This table holds electron affinity, ionisation energy and band gap for 15 films with (11-20) faces. The values come from HSE06@PBE calculations run in GPAW. The geometries were taken from an earlier relaxation with PBE.

```
crystal          crystal structure             film  electron affinity (eV)  ionisation energy (eV)  band gap (eV)
AlGaO3(11-20)                  R-3            4.9 Å                    4.49                     8.1          3.621
Ga3InP4(11-20)                P3m1            5.9 Å                    4.23                     6.0          1.789
ZnSiN2(11-20)                  R3m            9.2 Å                    3.95                     6.4          2.462
CdS(11-20)                wurtzite            6.3 Å                    3.90                     6.8          2.864
SnPbTeSe(11-20)                R3m            8.9 Å                    3.63                     4.9          1.255
GaP(11-20)                wurtzite            7.8 Å                    3.54                     6.0          2.435
LiNbO3(11-20)                  R3c            7.8 Å                    3.42                     8.3          4.918
MgZnO2(11-20)                P-6m2            7.0 Å                    3.36                     6.3          2.935
Al2O3(11-20)                  R-3c            7.2 Å                    3.36                     8.3          4.931
ZnS(11-20)                  P6_3mc            5.8 Å                    3.27                     7.0          3.743
KBiS2(11-20)                  R-3m            6.2 Å                    3.24                     4.7          1.440
MgCdTe2(11-20)                 R3m            4.6 Å                    3.10                     6.1          3.048
LiGaS2(11-20)                  R3m            7.2 Å                    3.09                     7.1          4.028
SiGe(11-20)                   P3m1  4.0 Å, H-capped                    2.69                     5.4          2.752
Li4IN(11-20)                  R-3m            3.9 Å                    1.98                     4.4          2.392
```

Crystals with a higher ionisation energy mostly have a larger band gap as well. The tendency does not hold for ZnSiN2(11-20) and MgCdTe2(11-20). The ionisation energy of ZnSiN2(11-20) is higher, at 6.4 eV against 6.1 eV, but its band gap is smaller: 2.462 eV against 3.048 eV. Of all entries, Al2O3(11-20) has the largest band gap (4.931 eV) and SnPbTeSe(11-20) the smallest band gap (1.255 eV).